For 12 crystals that contain sulfur, band gap and effective hole mass were calculated with TPSS, using VASP 6.6.1. The results are collected below. The calculations start from structures that had already been relaxed with r2SCAN. Mean atomic masses are taken from the formulas, not from the calculations.

```
crystal     structure  mean atomic mass (u)  band gap (eV)  hole mass (mₑ)
Ge4SnTe2S3        R3m                    76           0.36           0.395
Cd2SnPb2S5        R3m                    92           0.60           0.353
Cd3TeSeS         Imm2                    96           0.70           0.207
ZnSn3S4          P3m1                    69           0.86           0.473
ZnCd5Se3S3       P3m1                    80           0.90           0.289
Zn6Te4SeS          P3                    84           0.95           0.261
Ag3AsS3           R3c                    71           1.13           0.557
MgZnCd2S4          Cm                    55           1.84           0.450
Zn5SeS4          Imm2                    53           2.01           0.395
Mg6Te4SeS          P3                    64           2.28           0.518
ZnS               R3m                    49           2.37           0.416
Mg5SeS4          Imm2                    33           3.18           0.814
```

In general, the effective hole mass decreases as the mean atomic mass increases, though not in every case. Compare Ag3AsS3 and Zn5SeS4. With 71 u, the mean atomic mass of Ag3AsS3 is higher than the 53 u of Zn5SeS4, yet its effective hole mass, 0.557 mₑ, is larger than 0.395 mₑ. Mg6Te4SeS and ZnS also run against the trend. The mean atomic mass of Mg6Te4SeS is higher (64 u against 49 u), but the effective hole mass of Mg6Te4SeS, 0.518 mₑ, is larger than the 0.416 mₑ found for ZnS. The effective hole mass ranges from 0.207 mₑ for Cd3TeSeS to 0.814 mₑ for Mg5SeS4. Splitting the table by whether the crystals contain magnesium gives a mean effective hole mass of 0.594 mₑ for those 3 and 0.372 mₑ for the others.